Entries: 19 films that contain arsenic. Columns: ionisation energy and minimum direct gap, as calculated with LDA in GPAW.

```json
[
  {"crystal": "B6AsP2N3(10-10)", "crystal structure": "P31m", "film": "13.0 Å", "ionisation energy (eV)": 4.42, "minimum direct gap (eV)": 0.3},
  {"crystal": "Ga2SbAs(110)", "crystal structure": "–", "film": "8 Å, Sb at the surface", "ionisation energy (eV)": 4.69, "minimum direct gap (eV)": 0.9},
  {"crystal": "Al2SbAs(11-20)", "crystal structure": "R3m", "film": "10.4 Å", "ionisation energy (eV)": 5.18, "minimum direct gap (eV)": 1.0},
  {"crystal": "InAs(110)", "crystal structure": "zinc blende", "film": "8.5 Å", "ionisation energy (eV)": 5.08, "minimum direct gap (eV)": 0.8},
  {"crystal": "BeGeAs2(11-20)", "crystal structure": "R3m", "film": "7.6 Å", "ionisation energy (eV)": 5.15, "minimum direct gap (eV)": 0.6},
  {"crystal": "Al3Sb2As(010)", "crystal structure": "Imm2", "film": "12.7 Å", "ionisation energy (eV)": 5.10, "minimum direct gap (eV)": 1.0},
  {"crystal": "AlGaSbAs(11-20)", "crystal structure": "P3m1", "film": "6.2 Å", "ionisation energy (eV)": 5.27, "minimum direct gap (eV)": 0.9},
  {"crystal": "B2SbAs(11-20)", "crystal structure": "R3m", "film": "3.5 Å", "ionisation energy (eV)": 5.34, "minimum direct gap (eV)": 1.4},
  {"crystal": "GaIn2AsP2(010)", "crystal structure": "Imm2", "film": "6.1 Å", "ionisation energy (eV)": 5.05, "minimum direct gap (eV)": 0.8},
  {"crystal": "AlInAsP(11-20)", "crystal structure": "R3m", "film": "10.1 Å", "ionisation energy (eV)": 5.38, "minimum direct gap (eV)": 1.2},
  {"crystal": "AlIn3As4(010)", "crystal structure": "Cm", "film": "10.5 Å", "ionisation energy (eV)": 5.17, "minimum direct gap (eV)": 0.9},
  {"crystal": "AlAs(110)", "crystal structure": "zinc blende", "film": "4.0 Å", "ionisation energy (eV)": 5.84, "minimum direct gap (eV)": 2.1},
  {"crystal": "AlGaInAs3(11-20)", "crystal structure": "P3m1", "film": "4.1 Å", "ionisation energy (eV)": 5.53, "minimum direct gap (eV)": 1.7},
  {"crystal": "Al2InAs3(100)", "crystal structure": "I-4m2", "film": "4.1 Å", "ionisation energy (eV)": 5.51, "minimum direct gap (eV)": 1.7},
  {"crystal": "GaAlAs2(010)", "crystal structure": "Cm", "film": "17.9 Å", "ionisation energy (eV)": 5.28, "minimum direct gap (eV)": 1.3},
  {"crystal": "GaInBiAs(11-20)", "crystal structure": "P3m1", "film": "4.3 Å", "ionisation energy (eV)": 5.15, "minimum direct gap (eV)": 1.3},
  {"crystal": "In3AsP2(110)", "crystal structure": "–", "film": "12 Å, As at the surface", "ionisation energy (eV)": 5.11, "minimum direct gap (eV)": 0.9},
  {"crystal": "GaAs(10-10)", "crystal structure": "wurtzite", "film": "13.7 Å", "ionisation energy (eV)": 5.06, "minimum direct gap (eV)": 0.8},
  {"crystal": "LiBeAs(001)", "crystal structure": "P4/nmm", "film": "12.1 Å", "ionisation energy (eV)": 3.40, "minimum direct gap (eV)": 1.2}
]
```

The ionisation energy ranges from 3.40 eV for LiBeAs(001) to 5.84 eV for AlAs(110). In most cases a larger minimum direct gap comes with a higher ionisation energy. LiBeAs(001) and BeGeAs2(11-20) run against this: LiBeAs(001) has the larger minimum direct gap (1.2 eV against 0.6 eV), yet its ionisation energy is lower, 3.40 eV against 5.15 eV.